**Surface energy and mean nearest-neighbour distance for films that contain lead**

LAMMPS calculations with EAM gave the surface energy and mean nearest-neighbour distance of the 6 films that contain lead tabulated below.

| crystal | crystal structure | film | surface energy (J/m²) | mean nearest-neighbour distance (Å) |
|---|---|---|---|---|
| AgPb(110) | CsCl type | 7.8 Å | 0.57 | 3.049 |
| AlPb(100) | C2/m | 5.3 Å | 0.50 | 2.896 |
| MgPb(001) | Pmma | 16.0 Å | 0.48 | 3.226 |
| Mg5Pb(10-10) | P-62m | 14.5 Å | 0.45 | 3.194 |
| MgPb2(11-20) | P-6m2 | 6.9 Å | 0.44 | 3.241 |
| MgPb3(11-20) | P-6m2 | 7.0 Å | 0.43 | 3.263 |

Where the surface energy is higher, the mean nearest-neighbour distance is mostly smaller. AgPb(110) and AlPb(100) run against the tendency. AgPb(110) has the higher surface energy, 0.57 J/m² against 0.50 J/m², yet the larger mean nearest-neighbour distance, 3.049 Å against 2.896 Å. The largest mean nearest-neighbour distance belongs to MgPb3(11-20) (3.263 Å), the smallest mean nearest-neighbour distance to AlPb(100) (2.896 Å).